Here we have 11 films with (100) faces that contain germanium. For each one, the work function, surface energy and density of states near the Fermi level were calculated with PBEsol in VASP.

```
crystal         crystal structure   film  work function (eV)  surface energy (J/m²)  DOS within 0.2 eV of the Fermi level (states/eV per atom)
PdPtGe2(100)               Pmn2_1  9.1 Å               4.804                   1.43                                                      0.478
AuRuGe2(100)               Pmn2_1  3.7 Å               4.681                   1.14                                                      0.851
TaMnGe4(100)                 C2/m  8.2 Å               4.560                   1.19                                                      0.668
Re2SiGe(100)                 P2_1  9.6 Å               4.538                   2.16                                                      0.686
WMoSi2Ge2(100)               C2/m  8.0 Å               4.511                   2.13                                                      0.648
NiPdGe2(100)               Pmn2_1  5.2 Å               4.472                   1.39                                                      0.433
TiVSi2Ge2(100)                 C2  6.2 Å               4.326                   1.85                                                      0.697
ThCu2Ge2(100)              I4/mmm  4.1 Å               4.241                   1.55                                                      0.646
CaMn2Ge2(100)              I4/mmm  3.9 Å               3.969                   1.57                                                      0.739
Zr2SiGe(100)               Pmn2_1  5.7 Å               3.781                   1.86                                                      0.421
Ca2Pd2Ge(100)                Fdd2  7.4 Å               3.493                   1.22                                                      0.658
```

AuRuGe2(100) has the highest density of states near the Fermi level here, 0.851 states/eV per atom. Zr2SiGe(100) has the lowest, 0.421 states/eV per atom. The work function and the density of states near the Fermi level do not track each other here. Knowing one tells you little about the other. Now split the table. 3 crystals contain palladium. Their mean density of states near the Fermi level is 0.523 states/eV per atom. The others average 0.669 states/eV per atom.